Calculated values of maximum gap near the Fermi level and defect formation energy, point defects in crystals that contain tellurium

This table collects calculated maximum gap near the Fermi level and defect formation energy for 12 point defects in crystals that contain tellurium. The calculations used PBE and were carried out in GPAW.

<table>
<tr><th>crystal</th><th>crystal structure</th><th>defect</th><th>max. gap near the Fermi level (eV)</th><th>defect formation energy (eV)</th></tr>
<tr><td>Cd2TeSe</td><td>P3m1</td><td>Te vacancy, cell of 35 atoms</td><td>0.6</td><td>2.201</td></tr>
<tr><td>Zn2Cd2Te3Se</td><td>Pmm2</td><td>Te-on-Se antisite, cell of 32 atoms</td><td>0.7</td><td>0.351</td></tr>
<tr><td>Sb4Te3S3</td><td>–</td><td>Sb vacancy (next to 4 S and 2 Te), sheet, cell of 19 atoms</td><td>0.5</td><td>1.682</td></tr>
<tr><td>ZnCdTe2</td><td>R3m</td><td>Cd-on-Te antisite (next to 3 Cd and 1 Zn), cell of 28 atoms</td><td>1.0</td><td>2.919</td></tr>
<tr><td>LiInTe2</td><td>P3m1</td><td>In vacancy, cell of 35 atoms</td><td>0.3</td><td>1.843</td></tr>
<tr><td>Mg2TeS</td><td>P-4m2</td><td>F interstitial, cell of 33 atoms</td><td>1.8</td><td>-3.404</td></tr>
<tr><td>MgTe</td><td>Cmc2_1</td><td>Te vacancy, +1.5% biaxial strain in the (10-10) plane, cell of 31 atoms</td><td>1.6</td><td>1.932</td></tr>
<tr><td>Zn4Te2SeS</td><td>P3m1</td><td>Te vacancy (site 1 of 2), cell of 31 atoms</td><td>0.7</td><td>2.783</td></tr>
<tr><td>MgZn2CdTe2Se2</td><td>Cmm2</td><td>Mg-on-Zn antisite, cell of 32 atoms</td><td>1.0</td><td>-0.986</td></tr>
<tr><td>Cs2Te3</td><td>Cmc2_1</td><td>Te vacancy (5-fold site), cell of 29 atoms</td><td>0.4</td><td>0.048</td></tr>
<tr><td>Be3CdTe2S2</td><td>R3m</td><td>Cd-on-Te antisite (site 1 of 2), cell of 32 atoms</td><td>0.8</td><td>3.917</td></tr>
<tr><td>Ga2TeSe</td><td>–</td><td>Se-on-Te antisite, sheet, cell of 36 atoms</td><td>1.3</td><td>-0.570</td></tr>
</table>

Knowing the defect formation energy of a crystal here says little about its maximum gap near the Fermi level. A mean maximum gap near the Fermi level of 1.5 eV is found for the 3 crystals that contain magnesium. The other crystals average 0.7 eV. The energies refer to neutral defects and to exchange of atoms with the pure elements.